### Calculated change in volume per atom and distance to the site's neighbours of point defects in crystals that contain antimony

This table reports calculated change in volume per atom and distance to the site's neighbours for 9 point defects in crystals that contain antimony. The calculations were made with PBE in VASP.

<table>
<tr><th>crystal</th><th>crystal structure</th><th>defect</th><th>change in volume (%)</th><th>mean distance to neighbours (Å)</th></tr>
<tr><td>Al3Ga3SbAs5</td><td>P3m1</td><td>11.1% Si</td><td>0.068</td><td>2.439</td></tr>
<tr><td>Ga4SbAsP2</td><td>P3m1</td><td>6.25% Hg</td><td>0.797</td><td>2.566</td></tr>
<tr><td>CoSb3</td><td>Im-3</td><td>25% Ni</td><td>1.201</td><td>2.579</td></tr>
<tr><td>AlGa4In2Sb7</td><td>R3m</td><td>14.3% Se</td><td>−0.906</td><td>2.691</td></tr>
<tr><td>ZnSiSb2</td><td>P3m1</td><td>25% Ga</td><td>0.164</td><td>2.711</td></tr>
<tr><td>GaInSbP</td><td>Pmm2</td><td>25% Te</td><td>1.876</td><td>2.848</td></tr>
<tr><td>RuSb2</td><td>Pnnm</td><td>12.5% Sn</td><td>0.459</td><td>2.918</td></tr>
<tr><td>SrHfSb4</td><td>Aem2</td><td>W-doped, cell of 24 atoms</td><td>0.257</td><td>3.030</td></tr>
<tr><td>K5Sr2Sb3</td><td>I4/mmm</td><td>Rb-doped, cell of 30 atoms</td><td>0.360</td><td>3.878</td></tr>
</table>

I find no clear connection between the distance to the site's neighbours and the change in volume per atom of these crystals. The 4 crystals that contain gallium have a mean distance to the site's neighbours of 2.636 Å, and the others one of 3.023 Å.